Using GPAW 26.7.0 with PBE+D3(BJ), we computed maximum shift of a host atom, outward shift of the neighbours and maximum gap near the Fermi level for 13 point defects in crystals that contain indium. The values follow.

| crystal | crystal structure | defect | max. shift of a host atom (Å) | mean outward shift of neighbours (Å) | max. gap near the Fermi level (eV) |
|---|---|---|---|---|---|
| Ga2In2SeS3 | P3m1 | S-on-Se antisite, +1.5% biaxial strain in the (0001) plane, cell of 32 atoms | 0.025 | 0.0 | 0.61 |
| In2SeS | P-6m2 | S-on-In antisite (next to 1 In and 3 S), +0.8% biaxial strain in the (0001) plane, cell of 32 atoms | 0.635 | 0.0 | 0.59 |
| GaIn3TeSe3 | P3m1 | In vacancy (site 2 of 3), cell of 31 atoms | 1.328 | -0.7 | 0.31 |
| GaIn3Se3S | P3m1 | S-on-Se antisite (site 3 of 3), cell of 32 atoms | 0.029 | 0.0 | 0.49 |
| GaInTeSe | P3m1 | Ga vacancy (next to 1 Ga and 3 Se), cell of 31 atoms | 1.418 | -0.5 | 0.33 |
| Ga3InSe3S | P3m1 | Se-on-In antisite, cell of 32 atoms | 0.981 | 0.1 | 0.72 |
| Ga7InSe8 | P3m1 | Se vacancy (site 1 of 8), cell of 47 atoms | 0.346 | -0.3 | 0.30 |
| Ga2In2Se3S | P3m1 | Ga-on-In antisite (next to 1 Ga and 3 S), cell of 32 atoms | 0.146 | -0.1 | 0.62 |
| GaInTe2 | P-6m2 | Ga vacancy, cell of 31 atoms | 1.251 | -0.5 | 0.26 |
| GaInS2 | P-3m1 | Ga-on-In antisite, +0.75% biaxial strain in the (0001) plane, cell of 32 atoms | 0.150 | -0.1 | 0.90 |
| GaIn5Se5S | P3m1 | Se vacancy (site 2 of 5), cell of 35 atoms | 0.962 | 0.1 | 0.74 |
| GaInSeS | R3m | S vacancy, cell of 27 atoms | 0.223 | -0.2 | 0.50 |
| Ga2In2TeSe3 | P3m1 | Te vacancy, cell of 31 atoms | 0.372 | -0.4 | 0.38 |

The largest maximum gap near the Fermi level belongs to the Ga-on-In antisite in GaInS2 (0.90 eV), the smallest to the Ga vacancy in GaInTe2 (0.26 eV). Where the outward shift of the neighbours is larger, the maximum gap near the Fermi level is usually larger too. Compared with the Ga-on-In antisite in GaInS2, the S-on-Se antisite in Ga2In2SeS3 has a larger outward shift of the neighbours (0.0 Å, -0.1 Å) and still a smaller maximum gap near the Fermi level (0.61 eV, 0.90 eV). For the 8 entries that contain sulfur, the mean maximum gap near the Fermi level comes to 0.65 eV, compared with 0.32 eV for the rest.